## Point defects in crystals that contain zirconium compared by density of states near the Fermi level and outward shift of the neighbours

The table below lists 8 point defects in crystals that contain zirconium with their density of states near the Fermi level and outward shift of the neighbours, all calculated with PBE in VASP.

| crystal | crystal structure | defect | DOS within 0.4 eV of the Fermi level (states/eV per atom) | mean outward shift of neighbours (Å) |
|---|---|---|---|---|
| ZrTiSi2 | Pmc2_1 | Zr vacancy, cell of 31 atoms | 0.5 | -0.12 |
| ZrNi2 | cubic Laves | Zr vacancy, cell of 23 atoms | 0.9 | -0.07 |
| ZrAs2 | Pnma | As vacancy (8-fold site), cell of 23 atoms | 0.3 | -0.07 |
| Zr2Hf3N5 | C2/m | Hf-on-Zr antisite, cell of 30 atoms | 0.3 | -0.04 |
| ZrTi3Si8 | Amm2 | Si vacancy (next to 6 Si, 4 Ti and 2 Zr), cell of 35 atoms | 0.3 | -0.03 |
| ZrTaC2 | R-3m | Zr-on-Ta antisite, cell of 28 atoms | 0.3 | 0.05 |
| ZrTiN2 | R-3m | Zr-on-Ti antisite, cell of 32 atoms | 0.4 | 0.06 |
| Zr2AlN | P6_3/mmc | N vacancy, cell of 31 atoms | 0.5 | 0.06 |

The 3 crystals that contain nitrogen have a mean outward shift of the neighbours of 0.03 Å, compared with -0.05 Å for the others. For this set of crystals, knowing the outward shift of the neighbours tells us little about the density of states near the Fermi level.